**Computed change in volume per atom and density of states near the Fermi level for a set of point defects in crystals that contain aluminium**

Here we look at 12 point defects in crystals that contain aluminium. For each of them the table gives the change in volume per atom and density of states near the Fermi level, calculated with PBE in VASP 6.6.1.

| crystal | crystal structure | defect | change in volume (%) | DOS within 0.4 eV of the Fermi level (states/eV per atom) |
|---|---|---|---|---|
| Al3Cu2 | R-3m | 7.14% Au | 1.432 | 0.32 |
| Zr10Al3Sb3 | P-62m | Ge-doped, cell of 32 atoms | -0.398 | 0.66 |
| Al6Co5Ru | P4/mmm | Mn-doped, cell of 24 atoms | 1.042 | 0.48 |
| Li3Al2 | R-3m | Pb-doped, cell of 35 atoms | 2.057 | 0.19 |
| Al2CuAg | Pmm2 | 12.5% In | 2.116 | 0.31 |
| AlBSb2 | R3m | Ge-doped, cell of 28 atoms | 3.701 | 0.13 |
| Cr2AlC | P6_3/mmc | 25% Ni | 0.341 | 0.64 |
| AlGa | Aem2 | In-doped, cell of 32 atoms | 1.414 | 0.22 |
| Al3PN2 | P3m1 | 16.7% Cd | 2.275 | 0.16 |
| HfNbAlC | P-6m2 | 25% Zr | 2.431 | 0.34 |
| HfAl | P4/mmm | 6.25% Nb | -0.622 | 0.70 |
| Al | fcc | Hg-doped, cell of 27 atoms | 1.938 | 0.40 |

Among the crystals in the table, HfAl with 6.25% Nb has the highest density of states near the Fermi level (0.70 states/eV per atom), and Ge-doped AlBSb2 has the lowest density of states near the Fermi level (0.13 states/eV per atom). If we compare the change in volume per atom with the density of states near the Fermi level, we see a general tendency for a larger change in volume per atom to come with a lower density of states near the Fermi level. HfNbAlC with 25% Zr and Pb-doped Li3Al2 are one example that goes against this tendency. HfNbAlC with 25% Zr has the larger change in volume per atom (2.431 % against 2.057 %), but its density of states near the Fermi level is higher: 0.34 states/eV per atom against 0.19 states/eV per atom. A further exception is Hg-doped Al compared with In-doped AlGa: its change in volume per atom is larger (1.938 % against 1.414 %), yet its density of states near the Fermi level is higher (0.40 states/eV per atom against 0.22 states/eV per atom).